For 12 crystals of space group Pmmm that contain chlorine, we collect here the formation energy, band gap and effective hole mass as calculated with PBEsol using VASP. The mean atomic mass is not a calculated result but follows directly from the chemical formula. With PBEsol, calculated band gaps tend to be smaller than those found by measurement.

\begin{tabular}{lrrrr}
\hline
crystal & formation energy (eV/atom) & band gap (eV) & mean atomic mass (u) & hole mass (mₑ) \\
\hline
NaZnHCl2 & -0.96 & 2.18 & 32 & 1.2 \\
Ca6As2Br3Cl3 & -1.96 & 1.52 & 53 & 0.4 \\
Cs2CdPbBrCl5 & -1.50 & 1.01 & 84 & 0.2 \\
CsSnBr2Cl & -1.35 & 1.66 & 89 & 0.4 \\
Cs2CdPbBr3Cl3 & -1.46 & 0.88 & 93 & 0.2 \\
Cs2SnPbBr3Cl3 & -1.44 & 0.83 & 94 & 0.1 \\
Cs2CdPbBr5Cl & -1.39 & 0.57 & 102 & 0.2 \\
Cs2Pb2Br3Cl3 & -1.47 & 1.49 & 103 & 0.2 \\
CsSnI2Cl & -1.21 & 1.51 & 108 & 0.3 \\
Cs2Pb2I2BrCl3 & -1.38 & 1.31 & 112 & 0.1 \\
CsPbIBrCl & -1.36 & 1.28 & 116 & 0.1 \\
Cs2Pb2I3Cl3 & -1.34 & 1.33 & 117 & 0.2 \\
\hline
\end{tabular}

Broadly, crystals with a larger band gap also tend to have a larger effective hole mass. Not every crystal follows this pattern. Compare Cs2Pb2I2BrCl3 and Cs2CdPbBr5Cl, whose band gap values are 1.31 eV and 0.57 eV, respectively. Although the band gap of Cs2Pb2I2BrCl3 is larger, its effective hole mass (0.1 mₑ) is smaller than that of Cs2CdPbBr5Cl (0.2 mₑ).